Mean nearest-neighbour distance and surface energy for a set of films that contain nitrogen

The table below lists the mean nearest-neighbour distance and surface energy of 13 films that contain nitrogen. I calculate all values with MACE-MPA-0 in MACE 0.3.16.

```
crystal        crystal structure    film  mean nearest-neighbour distance (Å)  surface energy (J/m²)
LaNO4(110)              I4_1/amd  10.0 Å                               1.5666                    0.6
CeHfN2(110)               P4/mmm   4.8 Å                               2.2269                    0.7
Ca3AsN(001)                 Pnma   6.7 Å                               2.4307                    0.7
Al2PN(11-20)                P3m1   5.2 Å                               1.9681                    0.8
V2CN(110)                 P4/mmm   8.3 Å                               1.9970                    1.1
InAlN2(010)               Pmc2_1  17.4 Å                               1.9623                    1.4
Ti3CN2(010)                 Immm   6.3 Å                               2.0796                    1.7
TaN(10-10)             NiAs type   7.7 Å                               2.1576                    1.9
Zr3TiN2(010)                Amm2  15.4 Å                               2.1663                    1.9
NbVN2(100)                  Imm2   4.3 Å                               2.0269                    2.0
WN(11-20)                WC type  14.4 Å                               2.1261                    2.2
Sc5GaN6(010)                C2/m   9.4 Å                               2.0871                    2.3
ZrTiN2(11-20)               R-3m   7.8 Å                               2.1053                    2.4
```

I see no clear relation between the surface energy and the mean nearest-neighbour distance in this table.